Listed below are 9 gallium-doped crystals with their change in volume per atom and distance to the site's neighbours, as obtained from PET-MAD-S 1.6 calculations in UPET.

```
crystal    crystal structure                      defect  change in volume (%)  mean distance to neighbours (Å)
Ag3Hg             Cu3Au type  Ga-doped, cell of 32 atoms                  −0.9                           2.9042
SrTiO3                  P4mm  Ga-doped, cell of 30 atoms                  −0.1                           1.9730
AlB2                  P6/mmm  Ga-doped, cell of 72 atoms                   2.4                           1.9502
Mg6HgSn               P4/mmm  Ga-doped, cell of 32 atoms                  −1.1                           3.0872
CdPb3S4                 R-3m  Ga-doped, cell of 32 atoms                  −0.9                           2.6234
Si3GeC2                I-4m2  Ga-doped, cell of 30 atoms                   1.0                           2.0650
SiC                     R-3m  Ga-doped, cell of 28 atoms                   1.4                           2.0176
Si3Ge5Sn2                R3m  Ga-doped, cell of 30 atoms                   0.3                           2.4806
Si                  P6_3/mmc  Ga-doped, cell of 36 atoms                   0.5                           2.3885
```

A larger change in volume per atom mostly goes with a smaller distance to the site's neighbours in this set. An exception is Ga-doped Si3GeC2: its change in volume per atom is larger than that of Ga-doped SrTiO3 (1.0 % against −0.1 %), but its distance to the site's neighbours is larger (2.0650 Å against 1.9730 Å). The largest change in volume per atom in the table belongs to Ga-doped AlB2 (2.4 %), the smallest change in volume per atom to Ga-doped Mg6HgSn (−1.1 %).